The table lists the electron affinity, ionisation energy and band gap of 8 films with (010) faces that contain germanium, as calculated with HSE06@PBE in GPAW 26.7.0. The calculations were performed on structures previously relaxed at the PBEsol level.

| crystal | crystal structure | film | electron affinity (eV) | ionisation energy (eV) | band gap (eV) |
|---|---|---|---|---|---|
| CdGeSnO4(010) | – | 10 Å, Ge at the surface | 4.46 | 6.75 | 2.29 |
| Ge2N2O(010) | Cc | 8.1 Å | 4.35 | 7.48 | 3.13 |
| GeSnTe2(010) | Cm | 6.4 Å | 4.04 | 4.65 | 0.61 |
| ZnGeN2(010) | Pna2_1 | 9.6 Å | 3.97 | 6.97 | 3.00 |
| Ge4Te2SeS(010) | Cm | 8.0 Å | 3.84 | 4.89 | 1.05 |
| Si3Ge(010) | Imm2 | 6.4 Å, H-capped | 3.26 | 4.98 | 1.72 |
| SiGe(010) | Imm2 | 3.9 Å, H-capped | 2.60 | 5.35 | 2.75 |
| Y2HfGeO7(010) | Cm | 13.9 Å | 1.63 | 6.94 | 5.31 |

Where the ionisation energy is higher, the band gap is, as a rule, larger too. This tendency is not followed by CdGeSnO4(010) and SiGe(010). Although CdGeSnO4(010) has the higher ionisation energy (6.75 eV against 5.35 eV), its band gap is smaller (2.29 eV against 2.75 eV). Although ZnGeN2(010) and Y2HfGeO7(010) have almost equal ionisation energies, 6.97 eV and 6.94 eV, their band gaps are clearly different, at 3.00 eV and 5.31 eV. Among the crystals listed, Y2HfGeO7(010) has the largest band gap, at 5.31 eV, and GeSnTe2(010) the smallest, at 0.61 eV. The 3 crystals that contain oxygen have a mean band gap of 3.58 eV, the others one of 1.83 eV.